# Table of effective electron mass, effective hole mass, elastic constant C11 and Debye temperature for crystals of three elements

Calculated effective electron mass, effective hole mass, elastic constant C11 and Debye temperature are given for 12 crystals of three elements. The calculations used PBE+D3(BJ) and were run in CP2K.

| crystal | electron mass (mₑ) | hole mass (mₑ) | C11 (GPa) | elastic Debye temperature (K) |
|---|---|---|---|---|
| CsBiO2 (R-3m) | 0.3 | 1.433 | 130.7 | 264.7 |
| Li3SI (R3) | 0.3 | 0.707 | 54.4 | 266.3 |
| GaAlN2 (P-4m2) | 0.3 | 0.510 | 373.0 | 723.6 |
| Al4AsP3 (R3m) | 0.3 | 0.348 | 155.6 | 496.4 |
| InAlN2 (P-4m2) | 0.2 | 0.343 | 295.4 | 537.4 |
| Al4SbP3 (P-43m) | 0.2 | 0.288 | 114.0 | 437.7 |
| Al3As2P (P3m1) | 0.3 | 0.276 | 143.9 | 430.6 |
| B2PN (P-4m2) | 0.3 | 0.276 | 518.1 | 1321.2 |
| Al4As3P (P-4m2) | 0.3 | 0.269 | 142.3 | 419.6 |
| Al4As3P (P-43m) | 0.4 | 0.266 | 114.7 | 420.0 |
| Al2SbAs (P-4m2) | 0.1 | 0.193 | 114.4 | 325.7 |
| ZnHgS2 (P6_3mc) | 0.1 | 0.176 | 86.0 | 217.1 |

Of the crystals listed, B2PN has the highest elastic constant C11, at 518.1 GPa, and Li3SI the lowest, at 54.4 GPa. The Debye temperature and the elastic constant C11 broadly rise together: a higher Debye temperature usually comes with a higher elastic constant C11. The tendency does not hold for Al4SbP3 compared with CsBiO2. With a higher Debye temperature (437.7 K, against 264.7 K for CsBiO2), Al4SbP3 has a lower elastic constant C11, 114.0 GPa against 130.7 GPa. A mean elastic constant C11 of 395.5 GPa is found for the 3 crystals that contain nitrogen, and one of 117.3 GPa for the rest.